The density and volume per atom shown below were computed for 13 crystals that contain carbon using PBE in VASP 6.6.1. The mean atomic mass listed in the table follows from the formula alone and was not computed. Because PBE usually gives slightly larger volumes than measured, the densities obtained with it are slightly too low.

| crystal | structure | mean atomic mass (u) | density (g/cm³) | volume per atom (Å³) |
|---|---|---|---|---|
| Ba2C | antifluorite | 95.56 | 5.3 | 30.0 |
| Bi4C | Im-3m | 169.59 | 10.0 | 28.2 |
| NaYC | P4/nmm | 41.30 | 3.2 | 21.6 |
| Ta2C3 | R-3m | 79.59 | 9.4 | 14.1 |
| Li3C4 | P-6m2 | 9.84 | 1.2 | 13.6 |
| MgC2 | rutile | 16.11 | 2.1 | 13.0 |
| Si4C | P-3m1 | 24.87 | 3.3 | 12.3 |
| ZnC4 | P6/mmm | 22.68 | 3.1 | 12.3 |
| TiC | P4/mmm | 29.94 | 5.0 | 9.9 |
| CO2 | P3_121 | 14.67 | 3.3 | 7.4 |
| Li3C8 | P6/mmm | 10.63 | 2.4 | 7.3 |
| B4C | C2/c | 11.05 | 2.8 | 6.6 |
| H3C2 | R-3m | 5.41 | 1.4 | 6.5 |

In terms of volume per atom, the table spans from H3C2, at 6.5 Å³, up to Ba2C, at 30.0 Å³. A larger volume per atom generally goes along with a higher mean atomic mass in this set. An example of an exception is provided by Li3C4 and TiC. The volume per atom is larger for Li3C4 (13.6 Å³) than for TiC (9.9 Å³), but the mean atomic mass is lower for Li3C4, at 9.84 u against 29.94 u.